Here are 17 point defects in crystals that contain fluorine. We calculated their maximum atomic spin moment and maximum gap near the Fermi level with PBEsol, using GPAW.

```
crystal    crystal structure                               defect  max. spin moment of an atom (μB)  max. gap near the Fermi level (eV)
NiPtF6                   R-3  Pt-on-Ni antisite, cell of 32 atoms                               1.6                                0.67
CrF3                    R-3c     H interstitial, cell of 33 atoms                               2.9                                0.93
GaF3                    R-3c                              16.7% S                               0.5                                1.04
CsBrF4                  Immm           Se-doped, cell of 24 atoms                               0.3                                1.43
Cs2PtF6                Fm-3m                              16.7% O                               0.4                                1.45
KMnF3       cubic perovskite           Cs-doped, cell of 40 atoms                               4.4                                2.27
Mg4H7F                  Amm2           Ag-doped, cell of 24 atoms                               0.3                                2.35
AlTlF4                P4/mmm                              6.25% O                               0.4                                3.13
CsMgF3      cubic perovskite                               25% In                               0.3                                3.19
MgF2                P4_2/mnm           Sb-doped, cell of 24 atoms                               0.3                                3.33
Ba2BrClF2               P4mm          F vacancy, cell of 23 atoms                               0.0                                3.87
Ba2HF3                   R3m            O-doped, cell of 24 atoms                               0.3                                3.99
BeF2                  P6_222           Ga-doped, cell of 27 atoms                               0.4                                4.03
CsHF2                 I4/mcm          H vacancy, cell of 31 atoms                               0.4                                4.75
K2GeF6                 P-3m1           Al-doped, cell of 54 atoms                               0.1                                5.96
BaSr3F8                Pm-3m           La-doped, cell of 24 atoms                               0.1                                6.15
NaPF6                    R-3         Na vacancy, cell of 31 atoms                               0.1                                7.38
```

Put the maximum atomic spin moment next to the maximum gap near the Fermi level. Mostly, when one goes up, the other goes down. But look at Ga-doped BeF2 and Se-doped CsBrF4. Ga-doped BeF2 has the larger maximum atomic spin moment, 0.4 μB against 0.3 μB. Yet its maximum gap near the Fermi level is larger: 4.03 eV against 1.43 eV.